## Elastic constant C12, elastic constant C44 and Poisson's ratio of crystals of three elements

We calculated the elastic constant C12, elastic constant C44 and Poisson's ratio of 13 crystals of three elements with PET-OMAD-S, using UPET. The results are given in the table.

| crystal | structure | C12 (GPa) | C44 (GPa) | Poisson's ratio |
|---|---|---|---|---|
| Pd6SiGe2 | P-6 | 158 | 72.94 | 0.38 |
| CdSn3Se4 | R-3m | 40 | 29.28 | 0.34 |
| NbFeBi | half-Heusler | 90 | 40.21 | 0.33 |
| YAgO2 | P6_3/mmc | 57 | 25.64 | 0.33 |
| MgCdGe | half-Heusler | 41 | 26.38 | 0.31 |
| InBO3 | R-3c | 134 | 67.19 | 0.30 |
| CdGeP2 | I-42d | 58 | 42.97 | 0.30 |
| Ta5NbC6 | P-3m1 | 180 | 203.24 | 0.29 |
| V2SiC | P4/mmm | 172 | 65.96 | 0.28 |
| TaCu3Se4 | P-43m | 17 | 17.81 | 0.25 |
| K2HCl | R-3m | 9 | 12.08 | 0.24 |
| B3Sb2As | P3m1 | 71 | 70.75 | 0.22 |
| InMo3S3 | P6_3/m | 7 | 29.38 | 0.21 |

- There is a tendency for the elastic constant C44 to increase with the elastic constant C12.
- The tendency does not hold for YAgO2 and InMo3S3. Although the elastic constant C12 of YAgO2 is higher (57 GPa against 7 GPa), its elastic constant C44 is lower (25.64 GPa against 29.38 GPa).
- A second deviation occurs for V2SiC and B3Sb2As. Although the elastic constant C12 of V2SiC is higher (172 GPa against 71 GPa), its elastic constant C44 is lower (65.96 GPa against 70.75 GPa).